### Crystals that contain molybdenum, calculated band gap and maximum atomic spin moment

The table below holds band gap and maximum atomic spin moment for 7 crystals that contain molybdenum. All values were calculated with LAK using VASP. Structures relaxed beforehand with r2SCAN.

```json
[
  {"crystal": "HfTi2MoO8 (Cmmm)", "band gap (eV)": 0.00, "max. spin moment of an atom (μB)": 1.6},
  {"crystal": "Ni4WMo3O16 (C2)", "band gap (eV)": 1.55, "max. spin moment of an atom (μB)": 1.7},
  {"crystal": "HfTiNbMoO8 (P2)", "band gap (eV)": 0.52, "max. spin moment of an atom (μB)": 2.4},
  {"crystal": "Hf2NbMoO8 (C222)", "band gap (eV)": 0.85, "max. spin moment of an atom (μB)": 2.5},
  {"crystal": "K3MoCl6 (Fm-3m)", "band gap (eV)": 2.77, "max. spin moment of an atom (μB)": 2.5},
  {"crystal": "K3MoI6 (Fm-3m)", "band gap (eV)": 2.27, "max. spin moment of an atom (μB)": 2.5},
  {"crystal": "Sr2MnMoO6 (Fm-3m)", "band gap (eV)": 0.00, "max. spin moment of an atom (μB)": 4.1}
]
```

Band gap versus maximum atomic spin moment: no discernible pattern. Sr2MnMoO6 has the largest maximum atomic spin moment in the table, 4.1 μB. HfTi2MoO8 has the smallest, 1.6 μB.